Calculated density and volume per atom of crystals of space group F-43m

Here we look at 9 crystals of space group F-43m. Their density and volume per atom, as listed below, are results of calculations with LDA, performed in Quantum ESPRESSO 7.5.

```
crystal     density (g/cm³)  volume per atom (Å³)
BaNaZrTaO6             6.68                 13.14
CsKCrF6                3.89                 16.02
MoTeS                  6.65                 21.26
Li2InPt                8.99                 14.95
ReTeS                  9.27                 20.65
LiCdAuSn              10.04                 17.99
ZnGa4CdO8              6.54                 10.61
ZrZnIr4               16.29                 15.72
LiMgPtSn               8.97                 15.98
```

For the crystals listed, volume per atom and density appear to be unrelated. Density can be written as the mean atomic mass divided by the volume per atom. Using u for the mass and Å³ for the volume, the density in g/cm³ is this ratio times 1.6605. Although ZrZnIr4 and LiMgPtSn have almost equal volume per atom, 15.72 Å³ and 15.98 Å³, their values of density are clearly different, 16.29 g/cm³ and 8.97 g/cm³.

As a rule, LDA slightly underestimates volumes compared with measurement. The densities are therefore slightly too high. Not every crystal in this list is known to be makeable. Calculations of this kind cannot decide that, and some of these crystals exist only on paper.